Calculated Debye temperature and density of states near the Fermi level of crystals with the fcc structure

The table lists 9 crystals with the fcc structure with their Debye temperature and density of states near the Fermi level. All values come from PW91 calculations run in VASP 6.6.1.

| crystal | elastic Debye temperature (K) | DOS within 0.2 eV of the Fermi level (states/eV per atom) |
|---|---|---|
| Al | 430.30 | 0.4 |
| Rh | 480.36 | 1.4 |
| Ru | 539.41 | 1.1 |
| Cu | 344.72 | 0.3 |
| Au | 126.82 | 0.3 |
| Pt | 216.41 | 1.9 |
| Ni | 477.96 | 1.7 |
| Ir | 424.42 | 1.0 |
| Pd | 257.69 | 2.2 |

In the table, Ru has the highest Debye temperature. That value is 539.41 K. At the other end sits Au, with 126.82 K. Put the Debye temperature next to the density of states near the Fermi level. No clear pattern shows up in this set.